Table of maximum atomic spin moment and volume per atom for crystals of three elements

The table lists the maximum atomic spin moment and volume per atom of 15 crystals of three elements. All values were calculated with PBE in VASP.

\begin{tabular}{lrr}
\hline
crystal & max. spin moment of an atom (μB) & volume per atom (Å³) \\
\hline
Ga3Ni20B6 (Fm-3m) & 0.0 & 10.0 \\
Zn12WMo (R-3m) & 0.1 & 16.4 \\
YMn4Si4 (P4\_2/n) & 0.3 & 14.6 \\
TmFe2Si2 (I4/mmm) & 1.5 & 14.9 \\
Co21Re2B6 (Fm-3m) & 1.7 & 9.8 \\
CoNi2Pd (C2/m) & 1.8 & 12.1 \\
Mn3Co9Si (P6\_3/mmc) & 2.1 & 11.5 \\
PrNi2Sb2 (I4/mmm) & 2.1 & 20.6 \\
Hf3Cr2Sn6 (Pmmn) & 2.6 & 21.4 \\
ZnFe2Pd (Pmm2) & 2.6 & 15.5 \\
Mn16AlGe12 (Cm) & 2.7 & 13.8 \\
Fe2CoPt (R3m) & 2.8 & 12.9 \\
Ca2MgMn3 (Ama2) & 3.6 & 21.6 \\
Mn2FePt (P4/mmm) & 3.7 & 13.0 \\
FeSbO3 (R3m) & 3.7 & 13.5 \\
\hline
\end{tabular}

- Of all crystals here, Ca2MgMn3 has the largest volume per atom, with 21.6 Å³. At the other end is Co21Re2B6, with 9.8 Å³.
- We find no clear link between the maximum atomic spin moment and the volume per atom here.
- The mean volume per atom is 11.6 Å³ for the 4 crystals that contain cobalt. It is 15.9 Å³ for the remaining ones.